### Formation energy, shear modulus, longitudinal speed of sound and Poisson's ratio of crystals of space group Cmmm

For 12 crystals of space group Cmmm, formation energy, shear modulus, longitudinal speed of sound and Poisson's ratio were calculated with PBE, using VASP 6.6.1. The table gives the results.

```
crystal   formation energy (eV/atom)  shear modulus (GPa)  longitudinal speed of sound (km/s)  Poisson's ratio
ZnCdO2                         −1.19                   23                               4.806           0.3926
NbW                            −0.05                   79                               5.011           0.3506
IrWO4                          −1.36                   92                               5.995           0.3427
NbMo3                          −0.06                  102                               6.200           0.3112
YAlIn2N4                       −0.47                   90                               6.558           0.2776
HfGeO4                         −2.52                  110                               6.767           0.2744
LiFeF4                         −2.42                   30                               5.247           0.2639
NbAlO4                         −2.79                  116                               8.637           0.2623
VAlO4                          −2.52                  115                               9.280           0.2611
TaAlO4                         −2.89                  120                               7.234           0.2605
Na6BrCl5                       −1.80                   14                               4.262           0.2528
WMo2O9                         −1.97                  105                               8.083           0.2405
```

The shear modulus ranges from 14 GPa for Na6BrCl5 to 120 GPa for TaAlO4. As a rule, where the shear modulus is higher, the longitudinal speed of sound is higher too. The tendency does not always hold. For TaAlO4, the shear modulus is higher than for VAlO4 (120 GPa against 115 GPa), and still its longitudinal speed of sound is lower (7.234 km/s against 9.280 km/s). Mean shear modulus: 110 GPa for the 4 crystals that contain aluminium, 69 GPa for the others. Down the group the shear modulus climbs without a break: VAlO4 115 GPa, NbAlO4 116 GPa, TaAlO4 120 GPa.